Computed change in volume per atom, maximum atomic spin moment and maximum gap near the Fermi level for point defects in crystals that contain oxygen

The following table gives calculated values of change in volume per atom, maximum atomic spin moment and maximum gap near the Fermi level for 11 point defects in crystals that contain oxygen. The calculations were carried out in VASP at the PBE level.

| crystal | crystal structure | defect | change in volume (%) | max. spin moment of an atom (μB) | max. gap near the Fermi level (eV) |
|---|---|---|---|---|---|
| Al2O3 | R-3c | Zn-doped, cell of 40 atoms | 1.43 | 0.11 | 5.250 |
| Y3ScO6 | R3 | Cd-doped, cell of 30 atoms | 0.20 | 0.12 | 3.908 |
| YTaO4 | C2/m | 16.7% Hf | 1.02 | 0.38 | 3.732 |
| Si3GeO8 | C2 | 6.25% N | 0.94 | 0.56 | 3.181 |
| Y2O3 | P-3m1 | 11.1% N | 0.87 | 0.51 | 2.837 |
| ScBO3 | R-3c | 8.33% N | 1.16 | 0.53 | 2.350 |
| GdNbO4 | C2/c | 12.5% N | 0.53 | 6.79 | 2.056 |
| AlGaO3 | Cm | 16.7% N | 2.48 | 0.56 | 1.898 |
| LuAl2BiO6 | R3 | Sn-doped, cell of 40 atoms | −0.38 | 0.34 | 1.422 |
| MgZnO2 | P-4m2 | Cu-doped, +2% biaxial strain in the (001) plane, cell of 32 atoms | −0.49 | 0.58 | 0.643 |
| MgZn2CdO4 | Pm | 12.5% Cu | −0.13 | 0.58 | 0.234 |

Crystals with a larger maximum gap near the Fermi level tend to have a smaller maximum atomic spin moment, although the trend is not strict. One pair that departs from this trend is Si3GeO8 with 6.25% N and Sn-doped LuAl2BiO6. Although the maximum gap near the Fermi level of Si3GeO8 with 6.25% N is larger (3.181 eV compared with 1.422 eV), its maximum atomic spin moment of 0.56 μB is larger than the 0.34 μB found for Sn-doped LuAl2BiO6. The maximum gap near the Fermi level of Zn-doped Al2O3, 5.250 eV, is the largest in the set, whereas that of MgZn2CdO4 with 12.5% Cu, 0.234 eV, is the smallest. Averaged over the 3 crystals that contain yttrium, the maximum gap near the Fermi level comes to 3.492 eV, compared with 2.129 eV for the others.